The table holds calculated interlayer binding energy, layer spacing and mean nearest-neighbour distance. It covers 10 sheets that contain tellurium. The calculations used PBE+D3(BJ) in VASP.

```
crystal	form	binding energy of the two layers (J/m²)	layer spacing (Å)	mean nearest-neighbour distance (Å)
ScBiTeSe2	turned 180°, Te over a deeper Se	0.3736	9.817	2.8296
Sb2TeSeS	parallel, Te over Sb	0.3548	9.779	2.8540
Sb2TeSe2	turned 180°, Se over Sb	0.4117	9.737	2.9065
In2Te3	parallel, Te over a deeper Te	0.5009	9.397	2.9358
ZrTe2	parallel, Te over Te	0.3134	7.380	2.8928
SiTe2	turned 180°, Te over Te	0.2625	7.225	2.7078
WTeS	parallel, S over Te	0.3924	7.094	2.5246
MoTeS	parallel, S over Te	0.3740	7.070	2.5174
WTeSe	parallel, Se over W	0.5828	6.628	2.6063
PtTeSe	turned 180°, Te over Te	0.5791	5.334	2.5982
```

In2Te3 has the largest mean nearest-neighbour distance in the table, 2.9358 Å. MoTeS has the smallest mean nearest-neighbour distance, 2.5174 Å. In most cases a larger mean nearest-neighbour distance goes with a larger layer spacing. This is a tendency, not a law. Not every pair fits. For In2Te3 the mean nearest-neighbour distance is 2.9358 Å and the layer spacing is 9.397 Å. For ScBiTeSe2 they are 2.8296 Å and 9.817 Å. The layer spacing of In2Te3 is smaller, although its mean nearest-neighbour distance is larger. WTeSe is also an exception. Its mean nearest-neighbour distance is larger than that of WTeS, 2.6063 Å against 2.5246 Å. Yet its layer spacing is smaller: 6.628 Å against 7.094 Å. Same mean nearest-neighbour distance, nearly: 2.9065 Å for Sb2TeSe2, 2.8928 Å for ZrTe2. The layer spacing, however, is 9.737 Å and 7.380 Å.